## Minimum direct gaps of selected crystals of two elements

The following table summarizes calculated minimum direct gaps for 11 crystals of two elements. The calculations employed PBEsol as implemented in FLEUR MaX-R8.1. All calculations were performed on structures previously relaxed at the r2SCAN level. The mean atomic mass is not a computed quantity but follows directly from the chemical formula.

| crystal | minimum direct gap (eV) | mean atomic mass (u) |
|---|---|---|
| SiGe5 (P3m1) | 0.30 | 65.2 |
| CdS (NiAs type) | 0.50 | 72.2 |
| PtAs2 (Pa-3) | 0.92 | 115.0 |
| In2O3 (Ia-3) | 1.01 | 55.5 |
| WO3 (P4/ncc) | 1.16 | 58.0 |
| Ga2O3 (C2/m) | 2.30 | 37.5 |
| BiBr3 (P6_3/m) | 2.82 | 112.2 |
| LaBr3 (P6_3/m) | 3.06 | 94.7 |
| HfO2 (Pnma) | 3.34 | 70.2 |
| LaCl3 (P6_3/m) | 3.86 | 61.3 |
| ZrO2 (Pca2_1) | 3.94 | 41.1 |

The mean atomic mass and the minimum direct gap do not appear to be correlated in any systematic way for these crystals. The minimum direct gap ranges from 0.30 eV for SiGe5 to 3.94 eV for ZrO2.